Calculated minimum direct gaps for 15 crystals of four elements (GLLB-SC, GPAW). All crystal structures had first been relaxed with PBEsol. Mean atomic mass comes straight from the formula, not from the calculations.

```
crystal     structure  mean atomic mass (u)  minimum direct gap (eV)
Sr2ZrTiO6      P4/mcc                    41                     4.99
ZnGa4CdO8       F-43m                    42                     3.96
CaTi2PbO6        P4mm                    44                     4.43
Mg4TeSeS2        P3m1                    46                     3.22
SrTi2PbO6       I-42m                    49                     3.50
BaSrZr2O6      P4/mmm                    50                     6.36
Cs2RbKS6           Cm                    58                     3.02
K2VAgSe4         Fddd                    69                     1.84
BeCd3Se2S2       P3m1                    71                     2.01
Al2GaInSe6         Pm                    71                     1.97
Zn2CdSe2S        P3m1                    72                     2.28
Cd2HgSeS2        P3m1                    95                     0.94
MgHgTeSe          R3m                   108                     1.02
HgPb4SeS4          Cm                   124                     1.61
Pb4Te2SeS        C2/m                   149                     1.13
```

Range of minimum direct gap: from 0.94 eV for Cd2HgSeS2 up to 6.36 eV for BaSrZr2O6. There is a general tendency here for a higher mean atomic mass to go with a smaller minimum direct gap. The trend fails for BaSrZr2O6 and ZnGa4CdO8. Although the mean atomic mass of BaSrZr2O6 is higher (50 u, against 42 u), its minimum direct gap is larger, at 6.36 eV against 3.96 eV. The 5 crystals that contain oxygen have a mean minimum direct gap of 4.65 eV, the others one of 1.90 eV.